Calculated band gap and ionisation energy of 9 films with (110) faces. Method r2SCAN+D3(BJ), program VASP 6.6.1. Prior structure relaxation: PBEsol.

```
crystal,crystal structure,film,band gap (eV),ionisation energy (eV)
BAs(110),–,"12 Å, As at the surface",0.40,5.3
Al7Sb2As5(110),–,"14 Å, Sb at the surface",0.53,5.0
HgSe(110),zinc blende,8.8 Å,0.79,5.5
InN(110),zinc blende,7.1 Å,0.82,5.4
BP(110),zinc blende,6.4 Å,0.90,6.0
AlP(110),zinc blende,15.5 Å,1.53,6.0
GaCuSe2(110),I-42d,4.0 Å,2.12,5.7
CdCN2(110),I-42d,6.9 Å,2.90,6.2
SiO2(110),C222_1,4.4 Å,6.27,8.8
```

SiO2(110) has the largest band gap (6.27 eV), and BAs(110) has the smallest band gap (0.40 eV). Mostly, a crystal with a larger band gap also has a higher ionisation energy. For GaCuSe2(110) the band gap is larger than for BP(110) (2.12 eV, 0.90 eV), but the ionisation energy is lower (5.7 eV, 6.0 eV).